### Band gap and effective electron mass computed for a set of crystals that contain oxygen

The table lists band gap and effective electron mass for 14 crystals that contain oxygen, calculated with PBEsol in SIESTA 5.4.2. Before these calculations, all structures were relaxed with r2SCAN. The mean atomic mass depends only on the formula of a crystal and is therefore not part of the calculated results.

```
crystal	mean atomic mass (u)	band gap (eV)	electron mass (mₑ)
WSe3O12 (R-3)	38.3	1.0	0.49
Sr2CaHf3O9 (P4/mmm)	59.7	3.6	0.47
LaYAl2O6 (I-42m)	37.8	3.6	0.61
HfSiO4 (R-3m)	45.1	1.6	0.84
AlInAg2W4O16 (P2)	56.2	2.1	2.82
KAlGeO4 (P31c)	29.0	3.8	0.46
BaZrGa2O6 (P4/mmm)	46.4	1.5	0.60
LaNbO4 (Cmmm)	49.3	1.9	0.72
SrCaHf2O6 (I-42m)	58.1	4.1	0.81
CdSn2O3 (C2/m)	66.3	1.1	0.43
NaTaO3 (Amm2)	50.4	2.2	0.40
ScGaO3 (Pnma)	32.5	4.3	0.57
Ga2SiGeO7 (Cm)	32.0	2.7	0.32
HgPb2B2O6 (R-3m)	66.6	1.8	0.41
```

Among these crystals, AlInAg2W4O16 has the largest effective electron mass, 2.82 mₑ, and Ga2SiGeO7 has the smallest, 0.32 mₑ. The effective electron mass and the band gap vary largely independently of one another across the table. LaYAl2O6 and BaZrGa2O6 have nearly the same effective electron mass (0.61 mₑ and 0.60 mₑ), yet their band gaps differ clearly: 3.6 eV and 1.5 eV.